# Volume per atom and effective hole mass of crystals of four elements

For 8 crystals of four elements, the volume per atom and effective hole mass were calculated with SCAN+rVV10, using VASP 6.6.1. The values are given in the table below.

```
crystal	structure	volume per atom (Å³)	hole mass (mₑ)
Ag4WMoO8	F-43m	14.170	2.34
Li2CuPS4	I-4	18.197	1.34
CuAg2PS4	I-4	19.420	0.86
Zn2SiSnP4	I-4	20.422	0.25
Al3CuAs2Se2	P-4m2	21.998	0.46
Ga4SbAs2P	P-42m	23.287	0.08
Cd2HgSeS2	Imm2	26.218	0.18
CdSnPb2Se4	R3m	26.776	0.25
```

In this set, the volume per atom is largest for CdSnPb2Se4 and smallest for Ag4WMoO8, with values of 26.776 Å³ and 14.170 Å³. For most entries, a larger effective hole mass is accompanied by a smaller volume per atom. An exception is found in CdSnPb2Se4 and Ga4SbAs2P: CdSnPb2Se4 has the larger effective hole mass of the two (0.25 mₑ against 0.08 mₑ), yet its volume per atom is larger than that of Ga4SbAs2P (26.776 Å³ against 23.287 Å³). It cannot be concluded from these calculations that all of the crystals listed can be made, since some exist only on paper.